Calculated volume per atom and shear modulus of crystals of space group Cm

Below are 8 crystals of space group Cm. Their volume per atom and shear modulus were calculated with PET-OMat-S. The program was UPET.

| crystal | volume per atom (Å³) | shear modulus (GPa) |
|---|---|---|
| Al2GaCd3As3Se3 | 26.37 | 26 |
| MgZn3Cd2O6 | 13.78 | 33 |
| Si3Ge5Sn2 | 24.83 | 39 |
| Zn3Cd3Te5Se | 31.83 | 17 |
| YZrHfTi | 23.51 | 39 |
| Al2GaB3As6 | 18.45 | 61 |
| Al3GaB2As6 | 20.09 | 49 |
| Al3In3As4P2 | 25.37 | 33 |

As a rule, a larger volume per atom goes with a lower shear modulus in this table. Not every pair follows the trend. For Si3Ge5Sn2, the volume per atom is 24.83 Å³ and the shear modulus is 39 GPa. For MgZn3Cd2O6, they are 13.78 Å³ and 33 GPa. So Si3Ge5Sn2 has the larger volume per atom but the higher shear modulus.